Calculated density of states near the Fermi level, degree of spin polarisation near the Fermi level and maximum atomic spin moment for elemental crystals

For 6 elemental crystals, the density of states near the Fermi level, degree of spin polarisation near the Fermi level and maximum atomic spin moment were calculated with WC in FLEUR, and the results are collected below. Before these calculations, the structures were relaxed with PBE, which is not the method used for the values themselves.

```
crystal     DOS within 0.2 eV of the Fermi level (states/eV per atom)  degree of spin polarisation (%)  max. spin moment of an atom (μB)
Tm (hcp)                                                       11.746                               90                              1.17
Sm (R-3m)                                                       7.738                               85                              5.90
Ni (bcc)                                                        1.715                               68                              0.59
Co (Fd-3m)                                                      1.163                               73                              1.85
Fe (bcc)                                                        0.968                               47                              2.19
Co (hcp)                                                        0.893                               64                              1.68
```

On the whole, the density of states near the Fermi level is higher where the degree of spin polarisation near the Fermi level is higher, although the rule is not strict. One exception is Co (Fd-3m), which has a higher degree of spin polarisation near the Fermi level than Ni (73 % against 68 %) but a lower density of states near the Fermi level (1.163 states/eV per atom against 1.715 states/eV per atom).